## Calculation of minimum direct gaps for crystals that contain antimony

This table contains 15 crystals that contain antimony. Their minimum direct gaps were computed in VASP with G0W0@PBEsol. The crystal structures had been relaxed with PBEsol before these calculations were made. It should be kept in mind that the mean atomic mass is given by the formula alone.

```
crystal,structure,mean atomic mass (u),minimum direct gap (eV)
Ba2LaSbO6,R-3,63,5.95
KSbS2,C2/c,56,2.44
Cs3Sb,Fm-3m,130,1.96
Hf4CoIr3Sb4,P-43m,153,1.75
Tl3SbS3,R3m,119,1.72
Al4SbAs2P,R3m,51,1.60
Al3InSb4,P-43m,85,1.40
Ti4CoIr3Sb4,P-43m,110,1.30
Al2SbP,P-4m2,52,1.17
VFeSb,half-Heusler,76,0.96
AlGa3Sb4,P-43m,90,0.94
AlGa3SbP3,R3m,56,0.93
AlInSbAs,Pmm2,85,0.71
Tl3SbTe3,R3m,160,0.51
CuSbS2,P3m1,62,0.38
```

The smallest minimum direct gap was calculated for CuSbS2 and the largest for Ba2LaSbO6, with values of 0.38 eV and 5.95 eV respectively. The values show no evident connection between the mean atomic mass and the minimum direct gap. A clear difference in minimum direct gap is found between Ba2LaSbO6 (5.95 eV) and CuSbS2 (0.38 eV), despite a nearly identical mean atomic mass of 63 u and 62 u.